# Calculated values of electron affinity and band gap: single layers that contain sulfur

The table lists the electron affinity and band gap of 14 single layers that contain sulfur, calculated with PBEsol in VASP.

```
crystal,electron affinity (eV),band gap (eV)
Zr8TeSe3S12,5.296,0.440
CdSnSb2S6,4.899,0.764
Bi3Sb3Te2Se3S4,4.874,0.684
Zr4Se7S,5.587,0.816
Al4Se3S,4.000,1.962
Hf4TiSnS12,5.848,0.438
ZrHf2SnS8,5.593,0.867
GeSnSb4S8,5.102,0.416
Zr2Hf4Se11S,5.137,0.401
HfSn3Se4S4,5.836,0.340
Sn3SO6,3.537,2.174
Bi6Sb2Se11S,5.059,0.677
Pb4Se3S,3.194,1.185
NbHgSeS2,4.626,1.361
```

Hf4TiSnS12 has the largest electron affinity in the table, at 5.848 eV, while Pb4Se3S has the smallest, at 3.194 eV. On the whole, the electron affinity tends to be smaller where the band gap is larger. The tendency does not hold for ZrHf2SnS8 and GeSnSb4S8. Although ZrHf2SnS8 has a larger band gap (0.867 eV, against 0.416 eV for GeSnSb4S8), its electron affinity of 5.593 eV is larger than the 5.102 eV of GeSnSb4S8. Averaged over the 4 crystals that contain hafnium, the electron affinity is 5.604 eV, compared with 4.617 eV for the others.